### Table of density and mean nearest-neighbour distance for crystals of four elements

For 14 crystals of four elements, the table gives the density and mean nearest-neighbour distance as calculated with MACE-MPA-0+D3(BJ) in MACE 0.3.16. The column of mean atomic mass comes from the formula, not from the calculations.

```
crystal      structure  density (g/cm³)  mean nearest-neighbour distance (Å)  mean atomic mass (u)
MgSiSb2O8         Amm2              4.7                                1.846                 35.33
MgHfAl2O6          R32              6.2                                1.908                 35.28
LuGaIn2O6           R3              7.8                                2.066                 57.03
Rb2TaNbO6           Pm              6.6                                2.115                 54.08
TaAg3Sb2O9       P-3m1              7.9                                2.141                 59.47
Sr2ScBiO6          R-3              6.2                                2.181                 52.52
Ba6SiSnO10       I-42m              5.8                                2.194                 62.82
Al2GaInP4         Pmm2              3.5                                2.383                 45.30
Al2Ga4Sb3P3      P-4m2              4.6                                2.447                 65.92
Ga3InTeS3         P3m1              4.5                                2.473                 68.47
Mo2TeSeS2         P3m1              6.5                                2.488                 77.10
ScVAs2Br2           Pm              4.8                                2.516                 67.59
Al2Ga3Sb4As         Cm              5.0                                2.578                 82.51
GaInTeS         Pmn2_1              5.7                                2.610                 86.05
```

- Of all entries, GaInTeS has the largest mean nearest-neighbour distance and MgSiSb2O8 the smallest mean nearest-neighbour distance, with 2.610 Å and 1.846 Å.
- In general, the mean atomic mass is higher for crystals whose mean nearest-neighbour distance is larger.
- Al2GaInP4 runs against this tendency: its mean nearest-neighbour distance is larger than that of LuGaIn2O6 (2.383 Å vs. 2.066 Å), but its mean atomic mass is lower (45.30 u vs. 57.03 u).